**Ionisation energy, minimum direct gap and electron affinity calculated for films with (11-20) faces that contain phosphorus**

The table below gives the ionisation energy, minimum direct gap and electron affinity for 19 films with (11-20) faces that contain phosphorus. All values were obtained from PBE0@PBE calculations carried out in GPAW. Structural relaxation had been carried out separately with PBEsol before the properties were computed.

```json
[
  {"crystal": "Mg2PCl(11-20)", "crystal structure": "P-6m2", "film": "4.5 Å", "ionisation energy (eV)": 6.197, "minimum direct gap (eV)": 3.823, "electron affinity (eV)": 2.69},
  {"crystal": "Zn2PI(11-20)", "crystal structure": "P3m1", "film": "6.0 Å", "ionisation energy (eV)": 6.481, "minimum direct gap (eV)": 3.718, "electron affinity (eV)": 2.89},
  {"crystal": "AlInP2(11-20)", "crystal structure": "R3m", "film": "4.0 Å", "ionisation energy (eV)": 6.532, "minimum direct gap (eV)": 3.597, "electron affinity (eV)": 3.10},
  {"crystal": "GaIn2P3(11-20)", "crystal structure": "P3m1", "film": "4.1 Å", "ionisation energy (eV)": 6.219, "minimum direct gap (eV)": 3.402, "electron affinity (eV)": 3.03},
  {"crystal": "AlP(11-20)", "crystal structure": "wurtzite", "film": "7.7 Å", "ionisation energy (eV)": 6.691, "minimum direct gap (eV)": 3.263, "electron affinity (eV)": 3.43},
  {"crystal": "In2AsP(11-20)", "crystal structure": "P3m1", "film": "4.2 Å", "ionisation energy (eV)": 6.166, "minimum direct gap (eV)": 3.193, "electron affinity (eV)": 2.97},
  {"crystal": "Cd2PI(11-20)", "crystal structure": "P3m1", "film": "6.5 Å", "ionisation energy (eV)": 6.186, "minimum direct gap (eV)": 2.977, "electron affinity (eV)": 3.21},
  {"crystal": "Al2GaP3(11-20)", "crystal structure": "P3m1", "film": "7.7 Å", "ionisation energy (eV)": 6.431, "minimum direct gap (eV)": 2.904, "electron affinity (eV)": 3.79},
  {"crystal": "Al2InAsP2(11-20)", "crystal structure": "P3m1", "film": "8.0 Å", "ionisation energy (eV)": 6.266, "minimum direct gap (eV)": 2.902, "electron affinity (eV)": 3.61},
  {"crystal": "Al2GaAs2P(11-20)", "crystal structure": "P3m1", "film": "7.9 Å", "ionisation energy (eV)": 6.113, "minimum direct gap (eV)": 2.771, "electron affinity (eV)": 3.67},
  {"crystal": "AlGa2AsP2(11-20)", "crystal structure": "P3m1", "film": "9.8 Å", "ionisation energy (eV)": 6.091, "minimum direct gap (eV)": 2.477, "electron affinity (eV)": 3.94},
  {"crystal": "AlTlAsP(11-20)", "crystal structure": "P3m1", "film": "6.2 Å", "ionisation energy (eV)": 6.101, "minimum direct gap (eV)": 2.467, "electron affinity (eV)": 4.08},
  {"crystal": "AlGaSbP(11-20)", "crystal structure": "R3m", "film": "8.2 Å", "ionisation energy (eV)": 5.650, "minimum direct gap (eV)": 2.388, "electron affinity (eV)": 3.58},
  {"crystal": "Mg3P2(11-20)", "crystal structure": "P-3m1", "film": "12.4 Å", "ionisation energy (eV)": 5.047, "minimum direct gap (eV)": 2.268, "electron affinity (eV)": 2.78},
  {"crystal": "Ga3As2P(11-20)", "crystal structure": "P3m1", "film": "5.9 Å", "ionisation energy (eV)": 5.869, "minimum direct gap (eV)": 1.929, "electron affinity (eV)": 4.34},
  {"crystal": "Ga2AsP(11-20)", "crystal structure": "R3m", "film": "5.9 Å", "ionisation energy (eV)": 5.888, "minimum direct gap (eV)": 1.845, "electron affinity (eV)": 4.38},
  {"crystal": "InBSbP(11-20)", "crystal structure": "P3m1", "film": "5.8 Å", "ionisation energy (eV)": 5.528, "minimum direct gap (eV)": 1.803, "electron affinity (eV)": 4.17},
  {"crystal": "RbBa2PCl2(11-20)", "crystal structure": "P-6m2", "film": "6.7 Å", "ionisation energy (eV)": 3.168, "minimum direct gap (eV)": 1.745, "electron affinity (eV)": 1.46},
  {"crystal": "Al2AsP(11-20)", "crystal structure": "R3m", "film": "5.9 Å", "ionisation energy (eV)": 6.244, "minimum direct gap (eV)": 1.604, "electron affinity (eV)": 4.64}
]
```

The minimum direct gap and the ionisation energy are positively correlated: where the minimum direct gap is larger, the ionisation energy is usually higher too. For AlGa2AsP2(11-20) and Al2AsP(11-20) the trend is reversed: AlGa2AsP2(11-20) has the larger minimum direct gap of the two (2.477 eV against 1.604 eV), while its ionisation energy is lower (6.091 eV against 6.244 eV).

Mg2PCl(11-20) and AlP(11-20) provide another counterexample, since Mg2PCl(11-20) combines the larger minimum direct gap of the two (3.823 eV vs. 3.263 eV) with an ionisation energy that is lower than that of AlP(11-20) (6.197 eV vs. 6.691 eV). With an ionisation energy of 6.691 eV, AlP(11-20) stands at the upper end of the range, while RbBa2PCl2(11-20), at 3.168 eV, marks the lower end.